**Calculated lattice parameter a, density and formation energy for crystals of space group I4/m that contain molybdenum**

Here are 6 crystals of space group I4/m that contain molybdenum with their lattice parameter a, density and formation energy. The values were calculated with MACE-MPA-0, using MACE 0.3.16. The mean atomic mass column did not need any calculation, since it comes straight from the chemical formula.

| crystal | a (Å) | density (g/cm³) | formation energy (eV/atom) | mean atomic mass (u) |
|---|---|---|---|---|
| Au4Mo | 6.529 | 16.88 | 0.26 | 177 |
| Ag4Mo | 6.495 | 10.03 | 0.50 | 105 |
| Pd4Mo | 6.260 | 11.33 | -0.09 | 104 |
| Cu4Mo | 5.794 | 9.07 | 0.29 | 70 |
| Ni4Mo | 5.739 | 9.34 | -0.08 | 66 |
| Sr2TiMoS6 | 6.483 | 3.94 | -1.26 | 51 |

On the whole, the lattice parameter a goes up with the mean atomic mass: where the mean atomic mass is higher, the lattice parameter a is mostly larger too. The tendency does not hold for Cu4Mo and Sr2TiMoS6. Although Cu4Mo has a higher mean atomic mass (70 u against 51 u), its lattice parameter a (5.794 Å) is smaller than that of Sr2TiMoS6 (6.483 Å).

The lattice parameter a ranges from 5.739 Å for Ni4Mo up to 6.529 Å for Au4Mo. Look at Cu4Mo 5.794 Å, Ag4Mo 6.495 Å, Au4Mo 6.529 Å, where just one element goes down the periodic table within its group. The lattice parameter a increases throughout.